# Calculated mean nearest-neighbour distance and electron affinity of sheets that contain hafnium

Calculations with r2SCAN+D3(BJ) in the unnamed plane-wave code give the mean nearest-neighbour distance and electron affinity of the 12 sheets that contain hafnium collected in the table.

```
crystal             form  mean nearest-neighbour distance (Å)  electron affinity (eV)
Zr2Hf3SeS9  single layer                               2.5541                    5.16
Hf2TiSe4S2      2 layers                               2.5544                    5.42
Hf2SeS3         3 layers                               2.5591                    5.13
HfSn3S8         3 layers                               2.5621                    5.81
HfTi2Se6        2 layers                               2.5716                    5.42
HfTiSe4         3 layers                               2.5831                    5.46
ZrHfTeS3    single layer                               2.6008                    5.06
ZrHf2Te2S4      2 layers                               2.6131                    5.07
HfSe2           4 layers                               2.6688                    5.09
Zr2HfSe6    single layer                               2.6758                    5.07
Hf2Te3S     single layer                               2.7018                    4.75
HfTe2I2     single layer                               2.8379                    4.10
```

Looking down the column for mean nearest-neighbour distance, we find the largest value for HfTe2I2 (2.8379 Å) and the smallest for Zr2Hf3SeS9 (2.5541 Å). On the whole, the mean nearest-neighbour distance is smaller where the electron affinity is larger, though the tendency is not without exceptions. Not every pair fits, however. For HfSn3S8 and Zr2Hf3SeS9 the electron affinity is 5.81 eV and 5.16 eV, and the mean nearest-neighbour distance is 2.5621 Å and 2.5541 Å, so the larger electron affinity here goes with the larger mean nearest-neighbour distance.